The table below lists the elastic constant C44, Debye temperature and elastic constant C33 of 10 crystals that contain tellurium, which I calculated with MACE-MPA-0 in MACE 0.3.16.

```
crystal,structure,C44 (GPa),elastic Debye temperature (K),C33 (GPa)
Ag4TeSe5,I4/m,13.1,186.0,106.39
Cd4Te2SeS,R3m,10.9,165.2,66.47
CaTeO4,P6_222,7.3,283.3,98.98
Mg4CdTe4Se,R-3m,20.5,231.7,79.38
MoTe2O9,P-3m1,160.3,627.5,238.70
Zn6TeSe4S,P3m1,20.2,252.4,107.59
Ni2PtTeO6,R3,58.2,379.9,193.07
MgZn2CdTe4,P3m1,13.1,186.7,76.70
MnCrTe2,R3m,7.8,153.4,54.70
Sn3Te2S,I4/mmm,10.6,195.5,93.48
```

Of all entries, MoTe2O9 comes out with the highest elastic constant C33 (238.70 GPa). The lowest elastic constant C33 is that of MnCrTe2, at 54.70 GPa. As a rule in this table, a higher Debye temperature goes together with a higher elastic constant C33.

I note Mg4CdTe4Se against Ag4TeSe5 as an exception: the Debye temperature is 231.7 K vs. 186.0 K, so the Debye temperature of Mg4CdTe4Se is higher, while its elastic constant C33, 79.38 GPa, is lower than the 106.39 GPa I get for Ag4TeSe5. The 3 crystals that contain oxygen have a mean elastic constant C33 of 176.92 GPa, the others one of 83.53 GPa.